**Crystals of space group R3m that contain carbon compared by volume per atom, formation energy and density**

Using PBE as implemented in VASP, we obtain the volume per atom, formation energy and density of 13 crystals of space group R3m that contain carbon, shown in the table.

```
crystal     volume per atom (Å³)  formation energy (eV/atom)  density (g/cm³)
Ge3C                        17.8                       0.558            5.356
Si2Ge3Sn2C                  22.3                       0.284            4.873
Al4GeC2                     14.6                       0.117            3.325
TiInCN                      11.7                      -0.056            6.668
Hf2Si3C5                    12.7                      -0.080            6.551
NbSi4C5                     11.2                      -0.105            3.920
ZrWMoC2                     13.0                      -0.196           10.116
TaAlSiC                     13.3                      -0.200            7.729
TaVMoC2                     11.6                      -0.416           10.100
VCrCN                        8.9                      -0.451            6.044
NbCrCN                      10.1                      -0.508            7.058
Ti2NbMoC4                   10.5                      -0.605            6.574
TiAlCN                       9.6                      -0.825            4.381
```

Crystals with a larger volume per atom tend to have a higher formation energy as well, although the trend is not strict. TaAlSiC departs from this trend: its volume per atom is larger than that of TiInCN (13.3 Å³ against 11.7 Å³), yet its formation energy is lower (-0.200 eV/atom against -0.056 eV/atom). The formation energy ranges from -0.825 eV/atom for TiAlCN to 0.558 eV/atom for Ge3C.